## Calculated mean nearest-neighbour distance and work function of films that contain molybdenum

Listed here are 8 films that contain molybdenum together with their mean nearest-neighbour distance and work function, each calculated with PBE in Quantum ESPRESSO.

```
crystal	crystal structure	film	mean nearest-neighbour distance (Å)	work function (eV)
NbW2Mo2(100)	–	13 Å, Nb at the surface	2.70	3.64
TiMoSi4(110)	F222	6.1 Å	2.45	4.25
MoSiGe(110)	I4mm	7.0 Å	2.57	4.22
WMoSi2Ge2(010)	–	8 Å, Ge at the surface	2.62	4.36
TaMoCN(11-20)	P3m1	5.9 Å	2.07	3.84
MoSi2(001)	I4/mmm	3.9 Å	2.49	4.42
HfMo(010)	Cmmm	12.3 Å	2.77	4.03
MoC(11-20)	WC type	4.4 Å	2.07	4.23
```

Comparing the mean nearest-neighbour distance with the work function across the table reveals no clear pattern.